This table collects calculated mean nearest-neighbour distance, formation energy and density of states near the Fermi level for 11 crystals that contain chromium, obtained with PBEsol as implemented in the unnamed plane-wave code. Mean atomic masses were obtained from the formulas, not from the calculations.

| crystal | structure | mean atomic mass (u) | mean nearest-neighbour distance (Å) | formation energy (eV/atom) | DOS within 0.2 eV of the Fermi level (states/eV per atom) |
|---|---|---|---|---|---|
| Ba2MgCrO6 | P4/mmm | 44.7 | 2.056 | −2.342 | 0.34 |
| LaCrAsO | P4/nmm | 70.5 | 2.387 | −1.774 | 0.37 |
| ZrTi3CrN5 | I4mm | 35.7 | 2.056 | −1.594 | 0.37 |
| Ti2CrN3 | Immm | 31.6 | 2.055 | −1.464 | 0.36 |
| LaCrAsS | P4/nmm | 74.5 | 2.619 | −1.010 | 0.23 |
| CrMoN2 | P-3m1 | 44.0 | 2.052 | −0.622 | 0.65 |
| Ta2CrC3 | Immm | 75.0 | 2.147 | −0.381 | 0.38 |
| VCrAs2 | Pmc2_1 | 63.2 | 2.386 | −0.381 | 0.79 |
| CrSi | P2_13 | 40.0 | 2.285 | −0.366 | 1.05 |
| NbCrMo | P3m1 | 80.3 | 2.654 | 0.062 | 0.59 |
| CrRu3N4 | P-6m2 | 51.4 | 2.033 | 0.241 | 0.66 |

At 0.241 eV/atom, the formation energy of CrRu3N4 is the highest in the table, while Ba2MgCrO6 has the lowest, −2.342 eV/atom. In general, a higher formation energy goes with a higher density of states near the Fermi level in this table, though not in every case. One case against the tendency: LaCrAsS, with a higher formation energy than LaCrAsO (−1.010 eV/atom against −1.774 eV/atom), has a density of states near the Fermi level of 0.23 states/eV per atom, which is lower than the 0.37 states/eV per atom of LaCrAsO.